### Point defects in crystals that contain cobalt: density of states near the Fermi level, maximum atomic spin moment and defect formation energy

For this report I calculated the density of states near the Fermi level, maximum atomic spin moment and defect formation energy of 17 point defects in crystals that contain cobalt, using PBEsol in VASP, and the results are gathered in the table below.

| crystal | crystal structure | defect | DOS within 0.4 eV of the Fermi level (states/eV per atom) | max. spin moment of an atom (μB) | defect formation energy (eV) |
|---|---|---|---|---|---|
| TiTa2NbCo8 | P3m1 | Nb-on-Ta antisite (next to 12 Co, 1 Nb and 3 Ti), cell of 36 atoms | 1.42 | 0.575 | 0.17 |
| FeCo6Pt | P4/mmm | Pt vacancy, cell of 31 atoms | 1.21 | 2.576 | 2.37 |
| CoNi | P4/mmm | Co-on-Ni antisite, cell of 32 atoms | 1.15 | 1.679 | 0.01 |
| CoNiCu4 | R-3m | Co-on-Ni antisite, cell of 24 atoms | 1.12 | 1.427 | 0.74 |
| TaCo3 | Cu3Au type | Ta vacancy, cell of 31 atoms | 1.08 | 1.043 | 3.62 |
| AlCo2 | P-3m1 | Al vacancy, cell of 35 atoms | 1.07 | 1.722 | 3.32 |
| FeCo4Ni3 | P-4m2 | Ni-on-Fe antisite, cell of 32 atoms | 1.05 | 2.666 | 0.24 |
| Fe2CoNiB2 | Fmm2 | C interstitial, cell of 37 atoms | 0.96 | 1.850 | 3.20 |
| Co5Pd | Cm | Pd-on-Co antisite (site 2 of 5), cell of 36 atoms | 0.93 | 1.746 | 0.22 |
| Co3W | P6_3/mmc | N interstitial, cell of 25 atoms | 0.91 | 0.233 | 0.70 |
| Co4SiGe | Pmc2_1 | Ge-on-Co antisite (next to 8 Co, 2 Ge and 3 Si), cell of 24 atoms | 0.89 | 0.737 | 1.52 |
| FeCoB | Fmmm | B vacancy, cell of 35 atoms | 0.88 | 1.961 | 1.58 |
| Fe3Co3O8 | R-3m | Fe-on-Co antisite (6-fold site), cell of 28 atoms | 0.76 | 2.224 | −0.20 |
| Fe6CoPt | R-3m | Fe-on-Pt antisite, cell of 32 atoms | 0.75 | 2.728 | 0.19 |
| MnGaCo2 | Heusler | Ga-on-Co antisite, cell of 32 atoms | 0.64 | 2.673 | 0.90 |
| Co3Ru2Si5 | P4/mmm | Co-on-Si antisite (site 3 of 3), cell of 40 atoms | 0.58 | 1.113 | 0.88 |
| Al4CoNi3 | Im-3m | Ni-on-Al antisite, cell of 32 atoms | 0.54 | 0.620 | 1.02 |

The maximum atomic spin moment ranges from 0.233 μB for the N interstitial in Co3W up to 2.728 μB for the Fe-on-Pt antisite in Fe6CoPt. The density of states near the Fermi level and the maximum atomic spin moment do not appear to be related in any obvious way here. The Ge-on-Co antisite in Co4SiGe and the B vacancy in FeCoB have almost the same density of states near the Fermi level (0.89 states/eV per atom and 0.88 states/eV per atom), but their maximum atomic spin moment differs clearly, at 0.737 μB and 1.961 μB. The mean maximum atomic spin moment is 2.334 μB for the 6 crystals that contain iron and 1.233 μB for all the others. Only neutral defects are considered, and their energies assume that atoms are exchanged with the pure elements.